**Band gaps for crystals of two elements**

The band gaps given below for 12 crystals of two elements were obtained from LDA calculations performed with Elk. The structures employed here were taken from earlier relaxations performed with PBE+D3(BJ). The mean atomic mass listed in the table is not a calculated quantity but follows directly from the chemical formula.

```
crystal           band gap (eV)  mean atomic mass (u)
Bi2Te3 (R-3m)              0.18                   160
MnCl2 (P4_2/nmc)           1.45                    42
InSe (P6_3/mmc)            0.16                    97
InTe (rock salt)           0.00                   121
RuSe2 (Pa-3)               0.19                    86
PbF4 (I4/mmm)              1.74                    57
BP (P-6m2)                 0.49                    21
BP (wurtzite)              0.84                    21
TaS2 (CdI2 type)           0.00                    82
WAs2 (I4/mmm)              0.00                   111
PdBi2 (I4/mmm)             0.00                   175
Sb2Se3 (R-3m)              0.00                    96
```

There is a general tendency for the band gap to decrease as the mean atomic mass increases. The trend does not hold for Bi2Te3 and TaS2. The mean atomic mass is higher for Bi2Te3 (160 u) than for TaS2 (82 u), but the band gap of Bi2Te3, 0.18 eV, is larger than the 0.00 eV of TaS2.